**Table of Poisson's ratio, Young's modulus, elastic constant C44 and mean nearest-neighbour distance for crystals that contain oxygen**

For 21 crystals that contain oxygen I calculated the Poisson's ratio, Young's modulus, elastic constant C44 and mean nearest-neighbour distance with MACE-MPA-0+D3(BJ), running the calculations in MACE. The results are in the table that follows.

```
crystal	Poisson's ratio	Young's modulus (GPa)	C44 (GPa)	mean nearest-neighbour distance (Å)
CdO (zinc blende)	0.429	40.4	26.5	2.21
In2CdSnO6 (P-3m1)	0.400	88.1	30.1	2.13
Hf2SO (P-6m2)	0.382	110.2	6.8	2.37
Sc2Zn2CdO6 (R3m)	0.378	96.0	22.9	2.03
ZrO2 (P4_2/nmc)	0.374	143.5	13.4	2.09
K8SeO3 (Pm-3m)	0.374	20.2	3.2	2.88
La5YO9 (P3m1)	0.366	92.9	64.0	2.39
LaGaB2O6 (R3)	0.364	83.3	14.7	1.55
ScTaO4 (I-4m2)	0.354	150.7	38.4	2.00
MgSn5O6 (P4mm)	0.332	51.2	10.9	2.18
LuSc2AlO6 (P-6m2)	0.323	178.2	91.3	2.01
YNbSi2O8 (I-4m2)	0.322	208.5	73.8	1.73
Lu2AlGaO6 (P-6m2)	0.296	209.8	129.6	1.96
LuScO3 (R32)	0.290	211.0	85.9	2.12
Sr2ZrPbO6 (P4/mmm)	0.276	184.1	58.1	2.26
YAl3O6 (R3)	0.274	261.6	94.3	1.91
SrZrO3 (cubic perovskite)	0.264	229.2	72.0	2.26
BaZrO3 (cubic perovskite)	0.260	224.8	77.9	2.29
BaSr2Ti4PbO12 (P4/mmm)	0.256	263.5	107.3	2.13
BaSr2Hf3O9 (P4/mmm)	0.249	252.7	85.9	2.23
SrTiO3 (cubic perovskite)	0.240	281.0	112.6	2.12
```

A higher elastic constant C44 usually goes with a higher Young's modulus here. Compare CdO with Hf2SO. Although CdO has the higher elastic constant C44, 26.5 GPa against 6.8 GPa, its Young's modulus of 40.4 GPa is lower than that of Hf2SO, 110.2 GPa. The same kind of exception occurs with LuSc2AlO6 and SrZrO3. Although LuSc2AlO6 has a higher elastic constant C44 (91.3 GPa, versus 72.0 GPa for SrZrO3), its Young's modulus is lower, namely 178.2 GPa versus 229.2 GPa. Of the crystals in the table, 3 contain aluminium. Their mean elastic constant C44 is 105.1 GPa, while the others average 50.2 GPa.